For this part of the report we calculated the volume per atom and net spin moment per atom of 7 crystals that contain europium using PBE+U in VASP, and the results are collected in the table. Unlike the other columns, the mean atomic mass is taken from the formula and not from the calculations.

| crystal | structure | volume per atom (Å³) | net moment per atom (μB) | mean atomic mass (u) |
|---|---|---|---|---|
| Eu2BN2F | Pnma | 17.5 | 2.3 | 60.3 |
| Li2Eu2Fe15 | R-3m | 13.9 | 1.0 | 60.8 |
| Eu2Mn2CoSi5 | Ibam | 16.6 | 1.0 | 61.3 |
| Eu3GeO5 | R3m | 17.0 | 2.3 | 67.6 |
| EuCu2GeSe4 | P3_121 | 24.7 | 0.9 | 83.4 |
| EuZn3Ru8 | I4_1/amd | 15.8 | 0.6 | 96.4 |
| EuCo4Rh4Ir4 | I4/mmm | 15.3 | 0.3 | 120.6 |

When we compare the net spin moment per atom with the mean atomic mass, we see that a larger net spin moment per atom usually comes with a lower mean atomic mass. This does not hold for Eu3GeO5 and Li2Eu2Fe15, though: the net spin moment per atom of Eu3GeO5 is larger (2.3 μB compared with 1.0 μB), yet its mean atomic mass is higher than that of Li2Eu2Fe15 (67.6 u compared with 60.8 u). It is worth remembering that some of these crystals exist only on paper, and calculations of this kind do not show which ones can be made.